Below are the band gap, ionisation energy and electron affinity of 8 films with (110) faces. All values were calculated at the PBEsol+D3(BJ) level with SIESTA. The crystal structures had been relaxed with PBEsol before these calculations.

```
crystal        crystal structure                     film  band gap (eV)  ionisation energy (eV)  electron affinity (eV)
GeO2(110)                 rutile                   12.5 Å           1.37                   7.851                    6.49
SiGeO4(110)               I4_1md                    4.3 Å           3.14                   8.578                    5.44
Na3Ag2I5(110)                  –  11 Å, Ag at the surface           1.85                   6.176                    4.33
MgS(110)               rock salt                   14.6 Å           1.75                   4.838                    3.09
SiO2(110)                 C222_1                    4.4 Å           5.66                   8.414                    2.76
NaI(110)                       –  11 Å, Na at the surface           3.35                   5.382                    2.03
Sr2Si(110)                  Pnma                    8.6 Å           0.20                   1.408                    1.21
Rb2Na3I5(110)                  –  11 Å, Rb at the surface           3.70                   4.168                    0.47
```

Of the crystals listed, GeO2(110) has the largest electron affinity, at 6.49 eV, while Rb2Na3I5(110) has the smallest, at 0.47 eV. The ionisation energy and the electron affinity broadly rise together. Crystals with a higher ionisation energy mostly also have a larger electron affinity. This does not hold for SiO2(110) and Na3Ag2I5(110). Although the ionisation energy of SiO2(110) is higher (8.414 eV compared with 6.176 eV), its electron affinity is smaller (2.76 eV compared with 4.33 eV). Although the ionisation energy is almost identical for SiGeO4(110) (8.578 eV) and SiO2(110) (8.414 eV), the electron affinity differs markedly: 5.44 eV against 2.76 eV.